Below are 9 crystals of space group P3m1. Their volume per atom and density were calculated using PBEsol as implemented in GPAW. The mean atomic mass column is derived from the formula and is not a result of the runs.

| crystal | volume per atom (Å³) | mean atomic mass (u) | density (g/cm³) |
|---|---|---|---|
| GaInN2 | 13.53 | 53.14 | 6.5 |
| TiSeS | 19.62 | 52.97 | 4.5 |
| TaSeS | 19.92 | 97.33 | 8.1 |
| PtTeSe | 21.80 | 133.88 | 10.2 |
| TiTeSe | 23.17 | 84.81 | 6.1 |
| ZrSeS | 23.48 | 67.42 | 4.8 |
| SnSeS | 24.49 | 76.58 | 5.2 |
| Cd2SeS | 26.29 | 83.96 | 5.3 |
| BiTeBr | 34.11 | 138.83 | 6.8 |

The density ranges from 4.5 g/cm³ for TiSeS to 10.2 g/cm³ for PtTeSe. Crystals with a higher density tend to have a higher mean atomic mass as well. One exception is GaInN2, whose density of 6.5 g/cm³ is higher than the 5.2 g/cm³ of SnSeS, whilst its mean atomic mass, 53.14 u, is lower than 76.58 u. With a volume per atom of 24.49 Å³ against 13.53 Å³ for GaInN2, SnSeS ends up less dense even though its atoms are heavier.